Calculated values of the volume per atom and density are given below for 8 crystals of space group P-3m1. They were obtained with PBE, using VASP. The mean atomic mass given in the table is not a result of the calculations but follows directly from the formula.

```
crystal	volume per atom (Å³)	density (g/cm³)	mean atomic mass (u)
Na2Al2O	16.6	2.325	23.2
GaN	11.7	5.942	41.9
Ge3F2	23.1	3.681	51.2
Mg5CdSe6	21.4	4.587	59.0
NiCu5	11.8	8.851	62.7
W2Cl3	22.4	7.012	94.8
In7S	29.5	5.890	104.5
Tl2Cu2GeTe	26.3	7.752	122.7
```

- The values of the volume per atom extend from 11.7 Å³, obtained for GaN, up to 29.5 Å³, obtained for In7S.
- The mean atomic mass tends to be higher where the volume per atom is larger.
- An exception is provided by Ge3F2 and NiCu5. The volume per atom is larger for Ge3F2, at 23.1 Å³ compared with 11.8 Å³, yet the mean atomic mass of Ge3F2 is lower, at 51.2 u compared with 62.7 u.